# Table of maximum shift of a host atom, defect formation energy and density of states near the Fermi level for carbon interstitials

This table contains 8 carbon interstitials together with their maximum shift of a host atom, defect formation energy and density of states near the Fermi level, each calculated with PBE as implemented in the unnamed plane-wave code.

| crystal | crystal structure | defect | max. shift of a host atom (Å) | defect formation energy (eV) | DOS within 0.4 eV of the Fermi level (states/eV per atom) |
|---|---|---|---|---|---|
| Fe | I4/mmm | C interstitial, cell of 33 atoms | 0.1 | 0.28 | 1.224 |
| Nb5C2N3 | Cm | C interstitial, cell of 31 atoms | 0.2 | 1.93 | 0.292 |
| Nb2CN | Imm2 | C interstitial, cell of 33 atoms | 0.2 | 1.55 | 0.347 |
| TiSi | Pnma | C interstitial, cell of 33 atoms | 0.2 | 1.66 | 0.448 |
| Zr3Mo3Bi2 | R32 | C interstitial, cell of 33 atoms | 0.3 | 0.56 | 0.675 |
| ZrTiSi4 | F222 | C interstitial, cell of 37 atoms | 0.3 | 1.70 | 0.319 |
| TaWMoN3 | R3 | C interstitial, cell of 25 atoms | 0.7 | 3.72 | 0.413 |
| Ti5Se4 | I4/m | C interstitial, cell of 28 atoms | 0.9 | 1.50 | 0.688 |

The defect formation energy tends to decrease as the density of states near the Fermi level increases: crystals whose density of states near the Fermi level is higher mostly have a lower defect formation energy. One deviation concerns the C interstitial in TaWMoN3 and the C interstitial in ZrTiSi4: with 0.413 states/eV per atom against 0.319 states/eV per atom, the C interstitial in TaWMoN3 has the higher density of states near the Fermi level, yet its defect formation energy, 3.72 eV, is higher than the 1.70 eV of the C interstitial in ZrTiSi4.

The density of states near the Fermi level ranges from 0.292 states/eV per atom for the C interstitial in Nb5C2N3 to 1.224 states/eV per atom for the C interstitial in Fe. For the 3 crystals that contain nitrogen, the mean density of states near the Fermi level is 0.351 states/eV per atom. For the remaining crystals it is 0.671 states/eV per atom. Defect energies are for the neutral charge state and for exchange of atoms with the elements in their pure form.